# Calculated values of work function, mean nearest-neighbour distance and maximum atomic spin moment: films with (110) faces

The following values of work function, mean nearest-neighbour distance and maximum atomic spin moment for 9 films with (110) faces are calculated, not measured. The calculations used PBEsol as implemented in SIESTA 5.4.2.

| crystal | crystal structure | film | work function (eV) | mean nearest-neighbour distance (Å) | max. spin moment of an atom (μB) |
|---|---|---|---|---|---|
| Mn2CoO3(110) | – | 9 Å, Co at the surface | 4.099 | 2.028 | 4.2 |
| AlCoCu(110) | half-Heusler | 3.9 Å | 4.111 | 2.375 | 0.8 |
| HfFeCo2(110) | – | 9 Å, Fe at the surface | 4.250 | 2.442 | 2.9 |
| Fe3Ni2(110) | I4/mmm | 5.3 Å | 4.301 | 2.430 | 3.0 |
| Mn2CoAu(110) | P4/mmm | 4.2 Å | 4.580 | 2.451 | 3.8 |
| FeRu2Si(110) | Heusler | 6.3 Å | 4.692 | 2.491 | 3.0 |
| MnCoPt2(110) | – | 8 Å, Mn at the surface | 4.734 | 2.610 | 4.0 |
| CoPt2Mo(110) | – | 8 Å, Mo at the surface | 4.866 | 2.583 | 1.1 |
| CoPt(110) | – | 8 Å, Co at the surface | 5.065 | 2.533 | 2.0 |

The maximum atomic spin moment is largest for Mn2CoO3(110), at 4.2 μB, and smallest for AlCoCu(110), at 0.8 μB. The maximum atomic spin moment and the work function do not appear to be related in any consistent way here. The 3 crystals that contain manganese have a mean maximum atomic spin moment of 4.0 μB. For the remainder the mean is 2.1 μB.